Data brief: Debye temperature and volume per atom of crystals that contain cadmium

Using LAMMPS 22 Jul 2025, Stillinger-Weber calculations were carried out for 12 crystals that contain cadmium. The table holds their calculated Debye temperature and volume per atom.

```
crystal             elastic Debye temperature (K)  volume per atom (Å³)
Cd2HgSe2S (Imm2)                            237.2                  26.8
Cd4TeSeS2 (Pm)                              262.7                  27.6
CdHgSeS (I-4m2)                             229.1                  26.4
Zn2Cd4TeS5 (C2)                             312.7                  24.5
Cd12TeSe2S9 (P31m)                          299.1                  26.0
Cd10Te8SeS (Pm)                             203.1                  32.3
Zn3Cd3Te4SeS (P1)                           232.4                  28.4
Cd5HgTe6 (P3m1)                             179.2                  33.9
Cd6Te5Se (Cm)                               197.9                  32.9
ZnCd3TeSe2S (Pm)                            258.3                  27.1
Zn2CdHgS4 (P1)                              275.5                  22.3
Zn5Cd3S8 (P3m1)                             336.9                  21.5
```

Where the volume per atom was larger, the Debye temperature was usually lower. Cd4TeSeS2 (volume per atom 27.6 Å³, Debye temperature 262.7 K) and CdHgSeS (volume per atom 26.4 Å³, Debye temperature 229.1 K) did not fit: the crystal with the larger volume per atom had the higher Debye temperature. CdHgSeS and Cd12TeSe2S9 had nearly the same volume per atom (26.4 Å³ and 26.0 Å³) but clearly different Debye temperatures (229.1 K and 299.1 K). For the 8 entries that contain tellurium, the mean volume per atom came to 29.1 Å³. For the others it came to 24.2 Å³.